## Films with (0001) faces that contain tin: mean nearest-neighbour distance, work function and density of states near the Fermi level

What follows is a table of 9 films with (0001) faces that contain tin, each given with its mean nearest-neighbour distance, work function and density of states near the Fermi level. None of these figures was measured: they come from calculations with r2SCAN, carried out in the unnamed code.

| crystal | crystal structure | film | mean nearest-neighbour distance (Å) | work function (eV) | DOS within 0.2 eV of the Fermi level (states/eV per atom) |
|---|---|---|---|---|---|
| Hf5Sn6Sb4(0001) | – | 13 Å, Sb at the surface | 2.945 | 4.2 | 0.6 |
| Hf5Sn6Pb4(0001) | – | 13 Å, Pb at the surface | 2.945 | 4.0 | 0.6 |
| Hf5In4Sn6(0001) | – | 13 Å, In at the surface | 2.960 | 3.9 | 0.6 |
| HfSn2(0001) | – | 13 Å, Sn at the surface | 2.956 | 4.0 | 0.5 |
| Cu2Sn3(0001) | – | 13 Å, Sn at the surface | 2.631 | 4.3 | 0.5 |
| InAuSn(0001) | R-3m | 22.9 Å | 2.852 | 4.3 | 0.4 |
| Pt2Sn3(0001) | P6_3/mmc | 19.5 Å | 2.729 | 4.0 | 0.4 |
| Mg3Sn(0001) | P6_3/mmc | 10.3 Å | 3.101 | 3.7 | 0.4 |
| Cu3Sn(0001) | P6_3/mmc | 8.5 Å | 2.601 | 4.5 | 0.3 |

Of all the entries, Mg3Sn(0001) shows the largest mean nearest-neighbour distance and Cu3Sn(0001) the smallest: 3.101 Å against 2.601 Å. Broadly speaking, mean nearest-neighbour distance and work function move in opposite directions in this table. One departure from the rule concerns Hf5Sn6Sb4(0001) and Pt2Sn3(0001). Although Hf5Sn6Sb4(0001) has the larger mean nearest-neighbour distance (2.945 Å, compared with 2.729 Å), its work function of 4.2 eV is larger than the 4.0 eV of Pt2Sn3(0001).